The change in volume per atom and substitution energy of 14 point defects in crystals that contain nickel were calculated with MACE-MPA-0, using MACE, and are collected in the table.

| crystal | crystal structure | defect | change in volume (%) | substitution energy (eV) |
|---|---|---|---|---|
| AlNiCu | P3m1 | Pt-doped, cell of 27 atoms | 1.739 | -0.79 |
| NbNiSi | half-Heusler | Mn-doped, cell of 24 atoms | -0.453 | 0.02 |
| In3Ni2 | P-3m1 | Au-doped, cell of 30 atoms | 2.100 | 0.28 |
| Ni3Si | Cu3Au type | Mn-doped, cell of 32 atoms | 0.757 | 0.30 |
| Al2Ni3 | P4/mmm | Cu-doped, cell of 40 atoms | 0.284 | 0.34 |
| NiCuPd4Sn2 | Pmmm | Ag-doped, cell of 32 atoms | 1.814 | 0.44 |
| LaNiSi | I4_1md | Co-doped, −1.5% biaxial strain in the (001) plane, cell of 30 atoms | -0.178 | 0.46 |
| Al2Ni3Cu3 | P-4m2 | Au-doped, cell of 32 atoms | 1.997 | 0.56 |
| MnFeNi5Pt | Immm | Cu-doped, cell of 32 atoms | -1.162 | 0.69 |
| Co2NiSiGe | P-6m2 | Cu-doped, +1.5% biaxial strain in the (0001) plane, cell of 30 atoms | 0.460 | 0.91 |
| NiSi | Pnma | Sn-doped, cell of 32 atoms | 2.623 | 1.27 |
| ZrNiP2 | P4/nmm | Sb-doped, cell of 32 atoms | 2.313 | 1.32 |
| Al6NiPt3 | P3m1 | Cu-doped, cell of 30 atoms | -0.749 | 1.87 |
| CoNi4Si10 | Immm | Ag-doped, cell of 30 atoms | 3.651 | 3.52 |

At 3.52 eV, the substitution energy of Ag-doped CoNi4Si10 is the highest in the table. That of Pt-doped AlNiCu, -0.79 eV, is the lowest. The change in volume per atom does not follow the substitution energy in any evident way in these data. The 3 crystals that contain copper have a mean substitution energy of 0.07 eV. The others average 1.00 eV.

The defects carry no charge, and the atoms added or removed are exchanged with the pure elements.